**Crystals that contain sodium compared by density and band gap**

The table below lists the density and band gap of 7 crystals that contain sodium, all calculated with HSE06 in VASP 6.6.1.

```
crystal	structure	density (g/cm³)	band gap (eV)
NaNbO3	P4mm	4.41	3.1
NaInSe2	I-42d	3.99	2.4
Na3SbSe4	I-43m	3.98	2.1
Na2AlGaTe4	Pc	3.97	2.6
Na3AsSe4	I-43m	3.79	1.7
CsNa2P	Heusler	3.21	1.6
Na2PC2N	Pmm2	1.56	3.7
```

The density does not follow the band gap in any recognisable way in this set. The density ranges from 1.56 g/cm³ for Na2PC2N to 4.41 g/cm³ for NaNbO3.